### Density, formation energy and minimum direct gap for a set of crystals that contain germanium

For 6 crystals that contain germanium we calculated the density, formation energy and minimum direct gap with PBE, running Quantum ESPRESSO, and the results are summarised below. Note on the columns: the mean atomic mass is taken from the formula, not calculated.

```
crystal           density (g/cm³)  formation energy (eV/atom)  minimum direct gap (eV)  mean atomic mass (u)
TiGeO4 (P-4m2)                4.9                      -2.150                    2.048                    31
RbNaGeF6 (P3m1)               3.2                      -2.722                    5.710                    33
TiGe3O8 (Immm)                5.4                      -1.928                    1.631                    33
SiGe2SnO8 (Pmmm)              5.8                      -1.742                    1.409                    35
Ge3N4 (P31c)                  5.1                      -0.035                    2.022                    39
ZrHf2GeO8 (Amm2)              8.0                      -2.889                    2.507                    54
```

The highest density belongs to ZrHf2GeO8 (8.0 g/cm³), the lowest density to RbNaGeF6 (3.2 g/cm³). In most cases a crystal with a higher mean atomic mass also has a higher density. The tendency does not hold for RbNaGeF6 against TiGeO4: the mean atomic mass is higher for RbNaGeF6 (33 u against 31 u), whereas its density is lower (3.2 g/cm³ against 4.9 g/cm³). The lower density of RbNaGeF6 comes from the room its atoms occupy, 17.11 Å³ per atom against 10.32 Å³ for TiGeO4, which outweighs their greater mass.